The table below lists the density of states near the Fermi level and work function of 15 films that contain titanium. All values were calculated with optB88-vdW in SIESTA 5.4.2. Before these calculations, the crystal structures were relaxed with PBEsol, which is another method.

```
crystal          crystal structure                     film  DOS within 0.2 eV of the Fermi level (states/eV per atom)  work function (eV)
TiCrO4(100)                   Cmmm                    9.6 Å                                                       0.35                6.47
HfTiSi4(110)                  F222                    4.2 Å                                                       0.43                3.51
HfTiSi2Ge2(110)               F222                    4.3 Å                                                       0.49                4.10
TiNiGe2(100)                Pmn2_1                    9.7 Å                                                       0.56                4.26
Ti3CrN4(010)                  C2/m                    4.4 Å                                                       0.57                3.59
TiVGe4(110)                   F222                    8.5 Å                                                       0.60                4.01
Ti2Ni2GeSn(110)                  –   8 Å, Sn at the surface                                                       0.62                4.45
Zr2HfTi3N6(100)               C2/m                    4.7 Å                                                       0.67                3.15
TiCu6Sn(001)                     –  10 Å, Ti at the surface                                                       0.72                3.65
TiNbRu2(110)               Heusler                    6.6 Å                                                       0.73                4.35
Ti2V2CN(100)                  C2/m                   10.2 Å                                                       0.77                3.04
Ti2AlC(11-20)             P6_3/mmc                    7.6 Å                                                       0.79                3.03
TiGe2(100)                    Fddd                    6.3 Å                                                       0.84                4.00
Ti2SiGe(010)                 P-6m2                    5.2 Å                                                       0.89                3.71
Ti2Ni2SiGe(100)             Pmn2_1                    5.5 Å                                                       1.24                4.41
```

The work function ranges from 3.03 eV for Ti2AlC(11-20) up to 6.47 eV for TiCrO4(100). In this table, there is no clear relation between the density of states near the Fermi level and the work function.